## Crystals that contain cobalt: density and volume per atom

The table holds density and volume per atom for 8 crystals that contain cobalt. The values come from PET-OMat-S calculations run in UPET. No calculation lies behind the mean atomic mass. The formula fixes it.

```
crystal	structure	density (g/cm³)	volume per atom (Å³)	mean atomic mass (u)
Co2CuO4	spinel	6.101	9.5	35.06
CoNiCu4Ag2	Pm	9.248	13.2	73.44
Hf3CoPd2Ge3	Amm2	11.465	16.5	113.90
Li4MnCo3O8	C2/m	4.750	8.5	24.22
Al4CoCu	P4/mmm	4.072	15.7	38.40
ScCoSi	Fmmm	4.959	14.7	43.99
CoNi2Si6	I4/mmm	4.877	13.0	38.31
Co2Ni2SiGe3	Pm	7.647	13.1	60.15
```

Where the mean atomic mass is higher, the volume per atom is mostly larger too. An exception: CoNiCu4Ag2, with mean atomic mass 73.44 u, has a volume per atom of 13.2 Å³, while Al4CoCu, with mean atomic mass 38.40 u, has 15.7 Å³. So CoNiCu4Ag2 has the higher mean atomic mass, but its volume per atom is smaller. The largest volume per atom in the table belongs to Hf3CoPd2Ge3 (16.5 Å³), the smallest to Li4MnCo3O8 (8.5 Å³).